Calculations with RPBE in GPAW 26.7.0 gave the lattice parameter a and density of 12 crystals with the rock-salt structure, which the table reports.

```
crystal  a (Å)  density (g/cm³)
SiC       4.09             3.91
VN        4.16             6.01
NbC       4.50             7.66
ScN       4.54             4.19
ZrN       4.61             7.14
InN       4.73             8.07
AlP       5.10             2.90
AlAs      5.34             4.44
GaAs      5.44             5.95
InAs      5.80             6.48
ScSb      5.93             5.30
LuBi      6.30            10.19
```

LuBi shows the largest lattice parameter a in the table, 6.30 Å. The smallest lattice parameter a, 4.09 Å, belongs to SiC. Ordering the crystals by lattice parameter a gives no recognisable order in the density. A similar lattice parameter a does not imply a similar density: NbC has 4.50 Å and 7.66 g/cm³, ScN has 4.54 Å and 4.19 g/cm³. Replacing one element by the next one down its group gives the series AlAs 5.34 Å, GaAs 5.44 Å, InAs 5.80 Å. The lattice parameter a increases at each step.